VASP calculations at the PBE level supplied the surface energy, band gap and density of states near the Fermi level of the 15 films with (11-20) faces collected here.

```
crystal	crystal structure	film	surface energy (J/m²)	band gap (eV)	DOS within 0.2 eV of the Fermi level (states/eV per atom)
Ge3C(11-20)	P3m1	3.6 Å	0.3	0.000	0.2
Ir(11-20)	hcp	4.1 Å	2.7	0.000	1.7
RhRu(11-20)	R-3m	6.7 Å	2.6	0.000	1.6
Mn2TeS(11-20)	R3m	6.3 Å	0.3	0.000	0.5
FeCoNi(11-20)	P3m1	4.0 Å	2.1	0.000	1.0
Si3Sn2Pb3(11-20)	P3m1	6.6 Å	0.1	0.000	0.3
Nb2CN(11-20)	P3m1	6.6 Å	1.4	0.000	0.6
RuMo(11-20)	R-3m	8.3 Å	2.5	0.000	1.1
Li2ZnSi3(11-20)	P3m1	8.1 Å	0.8	0.000	0.3
Ta6C2N(11-20)	P312	10.8 Å	3.4	0.000	0.6
VN(11-20)	WC type	6.9 Å	3.2	0.000	0.7
WMoN2(11-20)	P6_3/mmc	5.7 Å	2.3	0.000	0.6
AlInSbAs(11-20)	R3m	5.9 Å	0.4	0.000	0.4
Mg2Sb3(11-20)	P-3m1	7.2 Å	0.4	0.000	0.5
Ru(11-20)	hcp	9.5 Å	3.4	0.000	1.4
```

Where the surface energy is higher, the density of states near the Fermi level is usually higher too. The rule does not hold for every pair. Ta6C2N(11-20) has a higher surface energy than RuMo(11-20) (3.4 J/m² against 2.5 J/m²), yet a lower density of states near the Fermi level (0.6 states/eV per atom against 1.1 states/eV per atom). Among the 3 crystals that contain ruthenium, the mean surface energy is 2.8 J/m², compared with 1.4 J/m² among the others.